This table holds the change in volume per atom and distance to the site's neighbours of 10 point defects in crystals that contain silicon. The numbers come from r2SCAN calculations run in VASP 6.6.1.

| crystal | crystal structure | defect | change in volume (%) | mean distance to neighbours (Å) |
|---|---|---|---|---|
| SnSiO4 | Pc | 6.25% N | 0.7 | 1.74 |
| WSiC2 | P6_3mc | Ga-doped, cell of 32 atoms | 1.4 | 2.06 |
| Si4GeC | P3m1 | Bi-doped, cell of 24 atoms | 3.4 | 2.33 |
| Si4Ge | Cm | 16.7% Ga | 0.1 | 2.39 |
| Si | Ia-3 | 1.56% As | 0.1 | 2.45 |
| Si7Sn9 | Cm | 11.1% Ga | -2.8 | 2.48 |
| Co3Si | P6_3/mmc | Ga-doped, cell of 24 atoms | 5.5 | 2.50 |
| Co2PdSi6 | P-3m1 | Mo-doped, cell of 36 atoms | 0.5 | 2.53 |
| MoSi2 | P6_222 | 5.56% P | 0.1 | 2.62 |
| SrSi2 | P4_132 | 6.25% Ba | 0.8 | 3.33 |

Of all crystals in the table, Ga-doped Co3Si has the largest change in volume per atom (5.5 %). Si7Sn9 with 11.1% Ga has the smallest change in volume per atom (-2.8 %). In this table, change in volume per atom and distance to the site's neighbours show no clear relation.